# Surface energy and mean nearest-neighbour distance across films with (001) faces that contain iridium

For 9 films with (001) faces that contain iridium, the table gives the surface energy and mean nearest-neighbour distance as calculated with PET-MAD-S 1.6 in UPET.

```
crystal        crystal structure    film  surface energy (J/m²)  mean nearest-neighbour distance (Å)
IrO2(001)                 rutile   4.7 Å                   3.10                                1.910
Ir(001)                      fcc   5.8 Å                   3.00                                2.652
IrW(001)                    Pmma   4.9 Å                   2.71                                2.652
IrMo(001)                   Pmma   9.7 Å                   2.69                                2.672
IrSi(001)                   Pnma  12.5 Å                   2.16                                2.370
CoIrSiGe(001)               P2_1   9.6 Å                   1.36                                2.305
IrSnSe(001)               P2_1/c   8.9 Å                   0.93                                2.481
IrS2(001)                   Pa-3   8.5 Å                   0.75                                2.322
IrTe2(001)                  Pa-3  13.1 Å                   0.32                                2.627
```

In this table, mean nearest-neighbour distance and surface energy show no clear relation. Similar mean nearest-neighbour distance does not mean similar surface energy: Ir(001) and IrTe2(001) have 2.652 Å and 2.627 Å, but 3.00 J/m² and 0.32 J/m². IrMo(001) has the largest mean nearest-neighbour distance in the table, 2.672 Å, and IrO2(001) the smallest mean nearest-neighbour distance, 1.910 Å.